The table lists the lattice parameter a and bulk modulus of 12 crystals of space group P-43m that contain selenium. All values were calculated with PET-OMat-S in UPET.

| crystal | a (Å) | bulk modulus (GPa) |
|---|---|---|
| Be4SeS3 | 4.95 | 88 |
| ZnBe3Se4 | 5.32 | 68 |
| Zn4SeS3 | 5.52 | 66 |
| Cd4SeS3 | 6.00 | 50 |
| Hg4SeS3 | 6.07 | 48 |
| Cd3HgSe4 | 6.22 | 44 |
| CdHg3Se4 | 6.26 | 41 |
| NaLi4Ag3Se4 | 6.32 | 40 |
| Hg4TeSe3 | 6.37 | 40 |
| Na2Cd3Se4 | 6.42 | 32 |
| Hg4Te3Se | 6.57 | 35 |
| RbK3Na4Se4 | 7.42 | 20 |

In most pairs of crystals, the one with the higher bulk modulus had the smaller lattice parameter a. An example that did not follow was Hg4Te3Se against Na2Cd3Se4. The bulk modulus was 35 GPa for Hg4Te3Se and 32 GPa for Na2Cd3Se4, yet the lattice parameter a of Hg4Te3Se (6.57 Å) was larger than that of Na2Cd3Se4 (6.42 Å). The 4 crystals that contain sulfur averaged 63 GPa in bulk modulus, while all other crystals averaged 40 GPa.